## Computed values of density and volume per atom for crystals of four elements

The table below lists the density and volume per atom of 19 crystals of four elements, as I calculated them with PBE+rVV10L in VASP. The mean atomic mass is listed for reference and follows from the formula alone.

```
crystal              density (g/cm³)  volume per atom (Å³)  mean atomic mass (u)
Pb6Te3SeS2 (P31m)                6.3                  38.9                   147
GaGe2SbTe5 (P3m1)                6.3                  28.3                   108
TiMoTe2Se2 (P-6m2)               6.5                  23.6                    93
KScHf2O6 (P4/mmm)                6.7                  13.3                    54
Sr2HfRuO6 (I4/m)                 7.0                  13.0                    55
La2LuInO6 (R3)                   7.1                  15.5                    66
GeBi2Te2Se2 (R3m)                7.2                  29.9                   129
TiWTe2Se2 (P3m1)                 7.5                  23.9                   107
Ba2TaGaO6 (P4/mmm)               7.6                  13.6                    62
WMoTe2S2 (P3m1)                  7.8                  21.3                   100
TaWMo2Si8 (Cmm2)                 7.8                  13.8                    65
ZrTiPb2O6 (P4/mmm)               8.0                  13.4                    65
Ba3Hf2PbO9 (P4/mmm)              8.2                  15.2                    75
TaNbMoP3 (P-6)                   8.3                  15.4                    77
TaWTe2Se2 (P3m1)                 9.0                  23.9                   130
TaWMoP3 (P-6)                   10.3                  14.9                    92
Ta2NbWGe8 (Pmmm)                10.4                  16.2                   102
Hf2MoCN2 (P3m1)                 12.0                  11.4                    82
Ta4Nb2C3N3 (P-62m)              12.2                  11.2                    82
```

I find that a higher mean atomic mass usually goes with a larger volume per atom here. I note Hf2MoCN2 and TaWMo2Si8 as one departure from the rule. The mean atomic mass of Hf2MoCN2 (82 u) is higher than that of TaWMo2Si8 (65 u), and still its volume per atom, 11.4 Å³, is smaller than 13.8 Å³. The same break occurs between Ta4Nb2C3N3 and Ba2TaGaO6, too. In my data Ta4Nb2C3N3 has a mean atomic mass of 82 u and Ba2TaGaO6 one of 62 u, so the mean atomic mass of Ta4Nb2C3N3 is higher. Even so, the volume per atom of Ta4Nb2C3N3 comes out at 11.2 Å³, which is smaller than the 13.6 Å³ of Ba2TaGaO6.